The volume per atom and density of crystals of two elements

We calculated the volume per atom and density of 9 crystals of two elements with PBE in SIESTA, and the results are listed below. The mean atomic mass is not a result of the calculations. It follows directly from the formula.

```
crystal    structure  volume per atom (Å³)  density (g/cm³)  mean atomic mass (u)
NbRh          P4/mmm                 16.08            10.11                    98
ZrO           P4/mmm                 15.63             5.70                    54
InAs     zinc blende                 29.45             5.35                    95
CuO           P4/nmm                 12.82             5.15                    40
InAs        wurtzite                 31.11             5.06                    95
TiO2        P4_2/mnm                  9.98             4.43                    27
SiC           P6_3mc                 11.66             2.85                    20
SiO2          P6_222                 14.06             2.37                    20
SiO2          P6_322                 15.53             2.14                    20
```

The volume per atom ranges from 9.98 Å³ for TiO2 up to 31.11 Å³ for InAs (wurtzite). If you sort the crystals by volume per atom, the mean atomic mass generally climbs along with it, if not at every single step. Not every crystal fits, though. SiO2 (P6_222) has a larger volume per atom than TiO2 (14.06 Å³ against 9.98 Å³), yet a lower mean atomic mass (20 u against 27 u). With volume per atom values of 15.63 Å³ and 15.53 Å³, ZrO and SiO2 (P6_322) are hard to tell apart, but their mean atomic mass of 54 u and 20 u sets them clearly apart. If we split the table, the 5 crystals that contain oxygen come to a mean volume per atom of 13.60 Å³, against 22.07 Å³ for all others.